## Calculated effective electron mass, effective hole mass and band gap of crystals that contain sulfur

I calculated the effective electron mass, effective hole mass and band gap of 16 crystals that contain sulfur with PBEsol, using GPAW, and collect the results in the table below. I obtained the mean atomic mass from the chemical formula alone, not from the calculations.

| crystal | electron mass (mₑ) | hole mass (mₑ) | band gap (eV) | mean atomic mass (u) |
|---|---|---|---|---|
| SiS2 (P6_222) | 0.3 | 0.9 | 1.9 | 31 |
| K2LiVS4 (Fddd) | 1.6 | 1.9 | 1.5 | 33 |
| Zn3SiGe2C3S3 (P31c) | 0.3 | 0.5 | 1.4 | 42 |
| Li6Sb2Se3S3 (P1) | 0.6 | 1.1 | 1.8 | 44 |
| Zn3Al3As2PS3 (Cm) | 0.2 | 0.3 | 1.4 | 46 |
| AlInS3 (R-3) | 0.1 | 0.7 | 1.5 | 48 |
| MgZn2CdS4 (I-42m) | 0.2 | 0.4 | 2.0 | 49 |
| Mg2ZnCdSe2S2 (Cmm2) | 0.2 | 0.4 | 1.8 | 56 |
| Mg2Cd2SeS3 (P3m1) | 0.2 | 0.5 | 1.7 | 56 |
| TiCdSb2S6 (R3) | 0.6 | 0.6 | 0.8 | 60 |
| NaTaS3 (R3c) | 0.5 | 0.8 | 0.8 | 60 |
| MnCd2S3 (Imm2) | 0.1 | 0.2 | 0.4 | 63 |
| LiTaS2 (P6_3/mmc) | 0.5 | 0.6 | 0.7 | 63 |
| HfSn3S8 (R-3m) | 0.4 | 0.9 | 0.6 | 66 |
| HfCdCu2S4 (I-42m) | 0.7 | 1.3 | 1.2 | 68 |
| CdHgSnSe2S2 (C2) | 0.1 | 0.3 | 0.8 | 93 |

Of the crystals in the table, K2LiVS4 has the largest effective hole mass, 1.9 mₑ, and MnCd2S3 has the smallest, 0.2 mₑ. As a rule, though not without exception, a crystal with a larger effective hole mass also has a larger effective electron mass here.

The trend breaks down for SiS2 relative to TiCdSb2S6. Its effective hole mass is larger, at 0.9 mₑ against 0.6 mₑ, but its effective electron mass is smaller, at 0.3 mₑ against 0.6 mₑ. I find a mean effective hole mass of 1.2 mₑ for the 3 crystals that contain lithium, and of 0.6 mₑ for the rest.

Calculations of this kind do not show whether all of these crystals can be made, and some of them exist only on paper.